The table lists the elastic constant C13, longitudinal speed of sound and volume per atom of 8 crystals that contain zinc, calculated with PBEsol in VASP 6.6.1.

| crystal | C13 (GPa) | longitudinal speed of sound (km/s) | volume per atom (Å³) |
|---|---|---|---|
| MgZnCd2Te4 (P-4m2) | 35.7 | 3.433 | 32.36 |
| ZnPb2Te2S (P-3m1) | 43.7 | 3.173 | 27.00 |
| ZnHgSe2 (P6_3mc) | 39.1 | 3.434 | 25.59 |
| ZnCdHgS3 (P3m1) | 47.4 | 4.003 | 23.09 |
| Mg2ZnCdS4 (P3m1) | 44.6 | 5.193 | 22.24 |
| ZnS (P6_3mc) | 47.2 | 5.450 | 19.24 |
| HfZnO3 (R-3) | 102.8 | 5.163 | 11.41 |
| ZnGeN2 (I-42d) | 146.1 | 7.163 | 11.31 |

No crystal here exceeds MgZnCd2Te4 in volume per atom, and none falls below ZnGeN2. On the whole, a larger volume per atom goes with a lower elastic constant C13. ZnPb2Te2S and ZnHgSe2 depart from this pattern. The volume per atom is larger for ZnPb2Te2S (27.00 Å³) than for ZnHgSe2 (25.59 Å³), yet the elastic constant C13 of ZnPb2Te2S, at 43.7 GPa, is higher than the 39.1 GPa found for ZnHgSe2. The 3 crystals that contain cadmium have a mean volume per atom of 25.90 Å³, the others one of 18.91 Å³.